The table lists 6 palladium-doped crystals together with their distance to the site's neighbours, change in volume per atom and gap between filled and empty levels, calculated with PBEsol in VASP.

\begin{tabular}{lrrrrr}
\hline
crystal & crystal structure & defect & mean distance to neighbours (Å) & change in volume (\%) & gap between filled and empty levels (eV) \\
\hline
IrSb3 & Im-3 & Pd-doped, cell of 32 atoms & 2.653 & 0.913 & 0.00 \\
TiO2 & Pbcn & Pd-doped, cell of 24 atoms & 1.986 & 0.385 & 1.22 \\
ZrTiO4 & I-4m2 & Pd-doped, cell of 30 atoms & 2.008 & 0.520 & 1.37 \\
LiAg3I4 & P-43m & Pd-doped, cell of 32 atoms & 2.679 & -0.783 & 0.00 \\
HfTiO4 & P-42\_1m & Pd-doped, cell of 24 atoms & 2.006 & -1.766 & 0.77 \\
Au2P3 & C2/m & Pd-doped, cell of 30 atoms & 2.313 & -1.864 & 0.00 \\
\hline
\end{tabular}

Crystals with a larger distance to the site's neighbours tend to have a smaller gap between filled and empty levels. A counterexample is provided by Pd-doped ZrTiO4 and Pd-doped TiO2. The distance to the site's neighbours is 2.008 Å for Pd-doped ZrTiO4 and 1.986 Å for Pd-doped TiO2, so that of Pd-doped ZrTiO4 is larger. The gap between filled and empty levels is 1.37 eV for Pd-doped ZrTiO4 and 1.22 eV for Pd-doped TiO2, so that of Pd-doped ZrTiO4 is larger.